Below are the mean nearest-neighbour distance and surface energy of 8 films with (0001) faces that contain cobalt. They were calculated, not measured. The method was SevenNet-l3i5, and the program was SevenNet.

| crystal | crystal structure | film | mean nearest-neighbour distance (Å) | surface energy (J/m²) |
|---|---|---|---|---|
| Fe4Co(0001) | R-3m | 12.3 Å | 2.3227 | 2.287 |
| Co(0001) | hcp | 13.9 Å | 2.4558 | 1.750 |
| CoNi3(0001) | P6_3/mmc | 6.0 Å | 2.4604 | 2.156 |
| Al4CoIr2(0001) | R-3m | 6.6 Å | 2.4756 | 1.246 |
| Ta2Co9Mo(0001) | R-3m | 12.3 Å | 2.4854 | 2.163 |
| TaCo3(0001) | R-3m | 16.4 Å | 2.4905 | 1.984 |
| GaCo3(0001) | P6_3/mmc | 8.1 Å | 2.4983 | 1.752 |
| Co2Ru(0001) | CdI2 type | 18.7 Å | 2.5410 | 3.752 |

No crystal in the table exceeds the mean nearest-neighbour distance of Co2Ru(0001), which is 2.5410 Å. None falls below that of Fe4Co(0001), which is 2.3227 Å. A crystal's surface energy gives no clear hint of its mean nearest-neighbour distance in this set.